Calculated values for point defects in crystals that contain indium: change in volume per atom and maximum gap near the Fermi level

Each of the 9 point defects in crystals that contain indium in the table has been treated with PBEsol in Quantum ESPRESSO, and the change in volume per atom and maximum gap near the Fermi level given there are the results of these calculations.

```
crystal    crystal structure                                          defect  change in volume (%)  max. gap near the Fermi level (eV)
InFe3O6                   R3                      Hg-doped, cell of 40 atoms                   0.1                                 0.2
Al5In3Sb8                 Pm                      Te-doped, cell of 32 atoms                   1.1                                 0.3
GaInN2                  P3m1                      Si-doped, cell of 36 atoms                   4.1                                 0.3
YSc2InN4                Pmm2  6.25% C, +2% biaxial strain in the (001) plane                   0.2                                 0.4
Ga2InN3               P6_3mc                      Al-doped, cell of 36 atoms                  -0.4                                 0.6
In2CdO4               spinel                      Al-doped, cell of 28 atoms                  -2.3                                 0.9
Al2GaInP4               P3m1                                        6.25% Si                   0.7                                 1.0
AlGaIn2P4              P-4m2                      Hg-doped, cell of 32 atoms                   1.1                                 1.0
Sc2AlInO6                 R3                      Hf-doped, cell of 40 atoms                   1.9                                 3.2
```

In this set, knowing the maximum gap near the Fermi level of a crystal says little about its change in volume per atom.